**Calculated bulk modulus, band gap and transverse speed of sound for crystals that contain lead**

The data cover 6 crystals that contain lead. For each one the table gives the bulk modulus, band gap and transverse speed of sound. We calculated them with revTPSS, using VASP.

\begin{tabular}{lrrrr}
\hline
crystal & structure & bulk modulus (GPa) & band gap (eV) & transverse speed of sound (km/s) \\
\hline
CsPbBr3 & cubic perovskite & 20.0 & 1.83 & 1.4 \\
PbTe & rock salt & 42.6 & 0.82 & 1.8 \\
SnPbTeS & P4/mmm & 48.0 & 0.00 & 2.0 \\
HfPbO3 & cubic perovskite & 178.5 & 2.43 & 3.0 \\
PbZrO3 & cubic perovskite & 166.9 & 2.36 & 3.2 \\
PbTiO3 & cubic perovskite & 190.5 & 1.65 & 3.5 \\
\hline
\end{tabular}

In most cases, the bulk modulus is higher where the transverse speed of sound is higher. This is a tendency, not a rule. Compare PbZrO3 and HfPbO3. PbZrO3 has the higher transverse speed of sound, 3.2 km/s against 3.0 km/s. But its bulk modulus is lower, 166.9 GPa against 178.5 GPa. The transverse speed of sound is highest for PbTiO3 and lowest for CsPbBr3. The values are 3.5 km/s and 1.4 km/s. Mean transverse speed of sound: 3.2 km/s for the 3 crystals that contain oxygen, 1.7 km/s for the others.